Results for crystals that contain yttrium: effective electron mass, band gap and formation energy

Using VASP 6.6.1 at the PBEsol level, we obtain the effective electron mass, band gap and formation energy of 10 crystals that contain yttrium, listed in the table.

```
crystal            electron mass (mₑ)  band gap (eV)  formation energy (eV/atom)
YAlAsP (R3m)                    0.567          1.345                      -0.651
YAl2InN4 (P4/mmm)               0.162          0.901                      -0.775
YAlGaN3 (Imm2)                  0.201          1.520                      -0.981
YScB4N6 (Cm)                    1.374          1.981                      -1.315
KYHg2Cl8 (Cm)                   0.859          1.949                      -1.349
YBiH2O4 (Pm)                    0.521          2.618                      -1.982
Y2WSiO8 (I-4)                   2.031          2.885                      -3.080
YSc3Al2O9 (P3m1)                1.244          2.901                      -3.191
LuYSi2O7 (C2/m)                 0.483          4.699                      -3.322
Y2Ti2O7 (Fd-3m)                 0.839          2.832                      -3.468
```

Crystals with a higher formation energy mostly have a smaller band gap. A case that does not fit is the comparison of YSc3Al2O9 (formation energy -3.191 eV/atom, band gap 2.901 eV) with Y2Ti2O7 (formation energy -3.468 eV/atom, band gap 2.832 eV), where the higher formation energy is accompanied by a larger band gap. The 5 crystals that contain oxygen have a mean formation energy of -3.009 eV/atom, and the others have one of -1.014 eV/atom.